Table of elastic constant C33 and mean nearest-neighbour distance for crystals of three elements

I used MACE 0.3.16 with MACE-MPA-0 to calculate the elastic constant C33 and mean nearest-neighbour distance of 9 crystals of three elements, and the table lists the results.

```
crystal            C33 (GPa)  mean nearest-neighbour distance (Å)
VMoP2 (P-6m2)         147.49                               2.3949
BePbN2 (I-42d)        200.86                               1.8985
SrAlSn (P6_3/mmc)      49.94                               2.9469
Ni4PtSi5 (P4/mmm)     194.50                               2.4701
Pt3SnTe8 (P-3m1)       46.41                               2.7525
Pd4SiGe (P-6m2)       183.08                               2.5692
Ti2Al3Co (P4mm)       150.83                               2.6254
MnCoP (P-62m)         246.28                               2.2531
Ir4SiGe3 (I4mm)       289.11                               2.5241
```

At 289.11 GPa, the elastic constant C33 of Ir4SiGe3 is the highest in the set. The lowest elastic constant C33 belongs to Pt3SnTe8, with 46.41 GPa. Where one crystal has a higher elastic constant C33 than another, its mean nearest-neighbour distance is in most cases smaller. Pd4SiGe does not fit this tendency: its elastic constant C33 is higher than that of VMoP2 (183.08 GPa against 147.49 GPa), yet its mean nearest-neighbour distance is larger (2.5692 Å against 2.3949 Å). Another case I found runs against the trend as well. For Ir4SiGe3 the elastic constant C33 is 289.11 GPa and for BePbN2 it is 200.86 GPa, so Ir4SiGe3 has the higher elastic constant C33. Even so, the mean nearest-neighbour distance of Ir4SiGe3, 2.5241 Å, is larger than that of BePbN2, 1.8985 Å.